The table lists electron affinity, ionisation energy and minimum direct gap for 6 films with (311) faces, calculated with r2SCAN in the unnamed plane-wave code.

| crystal | crystal structure | film | electron affinity (eV) | ionisation energy (eV) | minimum direct gap (eV) |
|---|---|---|---|---|---|
| SrF2(311) | fluorite | 10.6 Å | 1.06 | 7.2 | 6.19 |
| CaF2(311) | fluorite | 16.3 Å | 1.06 | 7.7 | 6.65 |
| Li2O(311) | antifluorite | 18.0 Å | 1.21 | 4.3 | 3.31 |
| Si(311) | diamond | 6.6 Å, H-capped | 3.34 | 5.4 | 2.15 |
| Mg2Si(311) | antifluorite | 11.4 Å | 3.51 | 3.7 | 0.21 |
| Cu2O(311) | Pn-3m | 5.1 Å | 4.41 | 5.3 | 0.90 |

Where the electron affinity is larger, the minimum direct gap is usually smaller. Cu2O(311) does not fit this trend. Its electron affinity is larger than that of Mg2Si(311) (4.41 eV against 3.51 eV), yet its minimum direct gap is larger (0.90 eV against 0.21 eV).